For 10 crystals that contain germanium, the mean nearest-neighbour distance, density and formation energy given below were calculated with PBEsol using VASP. The formula alone fixes the mean atomic mass, so this column is not a calculated result.

```json
[
  {"crystal": "Zr2NbGeO8 (Pmm2)", "mean nearest-neighbour distance (Å)": 2.00, "density (g/cm³)": 6.11, "formation energy (eV/atom)": -2.75, "mean atomic mass (u)": 40},
  {"crystal": "BaCaGe2O6 (P4/mmm)", "mean nearest-neighbour distance (Å)": 2.05, "density (g/cm³)": 6.17, "formation energy (eV/atom)": -2.27, "mean atomic mass (u)": 42},
  {"crystal": "SiGe2C (R3m)", "mean nearest-neighbour distance (Å)": 2.10, "density (g/cm³)": 5.02, "formation energy (eV/atom)": 0.46, "mean atomic mass (u)": 46},
  {"crystal": "Ni8Si5Ge3 (Cm)", "mean nearest-neighbour distance (Å)": 2.29, "density (g/cm³)": 6.98, "formation energy (eV/atom)": -0.50, "mean atomic mass (u)": 52},
  {"crystal": "Ge3Sn3P5N3 (P-6)", "mean nearest-neighbour distance (Å)": 2.15, "density (g/cm³)": 4.67, "formation energy (eV/atom)": 0.35, "mean atomic mass (u)": 55},
  {"crystal": "Si3Ge5 (P-43m)", "mean nearest-neighbour distance (Å)": 2.41, "density (g/cm³)": 4.30, "formation energy (eV/atom)": 0.01, "mean atomic mass (u)": 56},
  {"crystal": "Ti2V3Ge3 (P6_3/mcm)", "mean nearest-neighbour distance (Å)": 2.49, "density (g/cm³)": 6.63, "formation energy (eV/atom)": -0.43, "mean atomic mass (u)": 58},
  {"crystal": "Ge5Te2Se3 (R-3m)", "mean nearest-neighbour distance (Å)": 2.83, "density (g/cm³)": 6.13, "formation energy (eV/atom)": -0.17, "mean atomic mass (u)": 86},
  {"crystal": "CoPt4Ru2Si2Ge2 (P3m1)", "mean nearest-neighbour distance (Å)": 2.47, "density (g/cm³)": 12.64, "formation energy (eV/atom)": -0.27, "mean atomic mass (u)": 113},
  {"crystal": "GeSn4Te5 (R-3m)", "mean nearest-neighbour distance (Å)": 3.09, "density (g/cm³)": 6.57, "formation energy (eV/atom)": -0.25, "mean atomic mass (u)": 119}
]
```

The mean nearest-neighbour distance ranges from 2.00 Å for Zr2NbGeO8 to 3.09 Å for GeSn4Te5. A higher mean atomic mass tends to go with a larger mean nearest-neighbour distance in this table. For Ge3Sn3P5N3 and Ni8Si5Ge3, the mean atomic mass is 55 u and 52 u, and the mean nearest-neighbour distance is 2.15 Å and 2.29 Å. Here the crystal with the higher mean atomic mass has the smaller mean nearest-neighbour distance, against the tendency.